Data for crystals that contain sulfur: longitudinal speed of sound and Young's modulus

The following table contains calculated values of the longitudinal speed of sound and Young's modulus for 12 crystals that contain sulfur. The calculations were carried out in UPET 0.3.1 with PET-OMAD-S.

```
crystal       structure  longitudinal speed of sound (km/s)  Young's modulus (GPa)
MgZn3S4           P-43m                                 5.5                  73.94
Zn3SeS2            Imm2                                 4.9                  82.04
Ge3Te2S          I4/mmm                                 4.1                  84.45
Zn2Cd2TeSeS2    P-42_1m                                 4.0                  55.83
Sn2SeS3            R-3m                                 3.9                  64.66
ScPb3S4           Pm-3m                                 3.7                  66.79
Cd4TeSe2S            Cm                                 3.5                  40.34
Pb2SeS            Fd-3m                                 3.2                  63.21
Ga2TeSeS             Cc                                 3.2                  43.37
Pb5Se3S2           C2/m                                 3.2                  60.87
RbCuS2             Cmcm                                 3.0                  14.28
Bi8Se3S            P3m1                                 2.7                  38.18
```

The highest longitudinal speed of sound in the table is found for MgZn3S4 (5.5 km/s), the lowest for Bi8Se3S (2.7 km/s). Crystals with a higher longitudinal speed of sound mostly have a higher Young's modulus as well. This does not hold for MgZn3S4 and Ge3Te2S. The longitudinal speed of sound of MgZn3S4 is higher (5.5 km/s against 4.1 km/s), but its Young's modulus is lower (73.94 GPa against 84.45 GPa).